Calculated density and volume per atom for crystals of three elements

For 11 crystals of three elements, the table reports the density and volume per atom. These are calculated values: VASP was used with PBE throughout. The column with the mean atomic mass is derived from the formula of each crystal rather than calculated.

| crystal | mean atomic mass (u) | density (g/cm³) | volume per atom (Å³) |
|---|---|---|---|
| CaSi2S2 (P4_2/nmc) | 32.07 | 2.2 | 24.6 |
| Rb2ZrH4 (Cmmm) | 38.03 | 2.9 | 21.8 |
| CaZrB2 (P4mm) | 38.23 | 4.1 | 15.4 |
| Li3FeSb (Pm-3m) | 39.69 | 2.6 | 25.3 |
| TaSi5B2 (P-3m1) | 42.87 | 5.3 | 13.5 |
| AlGa3N2 (P1) | 44.03 | 5.1 | 14.2 |
| MnRuN2 (P4/mmm) | 46.01 | 8.4 | 9.1 |
| CuOsB3 (R-3c) | 57.24 | 9.6 | 9.9 |
| Mg3CdSe4 (P2_1) | 62.65 | 3.8 | 27.6 |
| Ca3Y3Au (Pm-3m) | 83.42 | 3.9 | 35.9 |
| Lu3Sc2O (P-6m2) | 105.14 | 7.4 | 23.7 |

Ca3Y3Au has the largest volume per atom in this set, 35.9 Å³, while MnRuN2 has the smallest, 9.1 Å³. In most cases, a crystal whose volume per atom is larger has a density that is lower, although there are exceptions. Ca3Y3Au and CaSi2S2 go against this tendency. The volume per atom of Ca3Y3Au (35.9 Å³) is larger than that of CaSi2S2 (24.6 Å³), yet its density (3.9 g/cm³) is higher than the density of CaSi2S2 (2.2 g/cm³). The heavier atoms of Ca3Y3Au account for its higher density. At 83.42 u on average against 32.07 u for CaSi2S2, they outweigh the effect of the larger volume per atom in Ca3Y3Au. The mean volume per atom is 12.9 Å³ for the 3 crystals that contain boron and 22.8 Å³ for all the others.